## Crystals of two elements: densities

Below you will find 9 crystals of two elements, together with their densities. These numbers were calculated using VASP and PBE. Only the mean atomic mass column was not calculated in this way: it is taken from the formula.

```json
[
  {"crystal": "Hf8H", "structure": "I-4m2", "mean atomic mass (u)": 158.77, "density (g/cm³)": 12.9},
  {"crystal": "Dy3Hf", "structure": "Cu3Au type", "mean atomic mass (u)": 166.50, "density (g/cm³)": 10.4},
  {"crystal": "GaPt", "structure": "I-4m2", "mean atomic mass (u)": 132.40, "density (g/cm³)": 9.7},
  {"crystal": "Rh2O", "structure": "Pn-3m", "mean atomic mass (u)": 73.94, "density (g/cm³)": 8.6},
  {"crystal": "GaAs", "structure": "Pmmm", "mean atomic mass (u)": 72.32, "density (g/cm³)": 4.8},
  {"crystal": "BaBr", "structure": "WC type", "mean atomic mass (u)": 108.62, "density (g/cm³)": 4.6},
  {"crystal": "AlC", "structure": "zinc blende", "mean atomic mass (u)": 19.50, "density (g/cm³)": 2.6},
  {"crystal": "B2F3", "structure": "R-3m", "mean atomic mass (u)": 15.72, "density (g/cm³)": 2.2},
  {"crystal": "Mg3S2", "structure": "P6_3/mmc", "mean atomic mass (u)": 27.41, "density (g/cm³)": 2.2}
]
```

As a rule, crystals with a higher mean atomic mass also have a higher density, though there are exceptions. Compared with Hf8H, Dy3Hf has the higher mean atomic mass (166.50 u against 158.77 u), yet its density of 10.4 g/cm³ is lower than the 12.9 g/cm³ of Hf8H. Why is Dy3Hf less dense than Hf8H when its atoms are heavier? Its volume per atom is 26.66 Å³, against 20.47 Å³ for Hf8H. Density is the mean atomic mass divided by the volume per atom, so the extra room more than makes up for the extra mass.